# Point defects in crystals that contain nitrogen: maximum atomic spin moment and change in volume per atom

Here are maximum atomic spin moment and change in volume per atom of 12 point defects in crystals that contain nitrogen. Every number comes from an r2SCAN calculation in VASP 6.6.1.

| crystal | crystal structure | defect | max. spin moment of an atom (μB) | change in volume (%) |
|---|---|---|---|---|
| SiGe5N8 | Pm | 10% In | 0.40 | 3.50 |
| Si5SnN8 | Pm | O-doped, cell of 28 atoms | 0.20 | −0.84 |
| ScIn5N6 | R3 | C-doped, cell of 24 atoms | 0.36 | 0.88 |
| InAlN2 | P3m1 | Pb-doped, cell of 36 atoms | 0.25 | 1.27 |
| Li5NCl2 | R-3m | C-doped, cell of 32 atoms | 0.33 | 2.49 |
| Sc5Al3N8 | P-6m2 | 12.5% C | 0.36 | 1.71 |
| Al2InN3 | P3m1 | 25% Pb | 0.37 | 12.50 |
| ScAl2In2N5 | R3m | 25% Cd | 0.61 | 4.53 |
| Si5GeN8 | R-3m | C-doped, cell of 28 atoms | 0.34 | 1.16 |
| Si3Sn3N8 | Pm | B-doped, cell of 28 atoms | 0.25 | −2.59 |
| NaNO2 | Imm2 | 12.5% C | 0.30 | 0.48 |
| Ti2N2O | Cmc2_1 | P-doped, cell of 30 atoms | 0.34 | 1.50 |

In most cases, the crystal with the larger maximum atomic spin moment also has the larger change in volume per atom. C-doped ScIn5N6 and C-doped Li5NCl2 do not fit the tendency. The maximum atomic spin moment of C-doped ScIn5N6 is larger (0.36 μB against 0.33 μB), while its change in volume per atom is smaller (0.88 % against 2.49 %). Change in volume per atom ranges from −2.59 % for B-doped Si3Sn3N8 to 12.50 % for Al2InN3 with 25% Pb. For the 4 entries that contain aluminium, the average change in volume per atom comes to 5.00 %, and for the remainder to 0.82 %.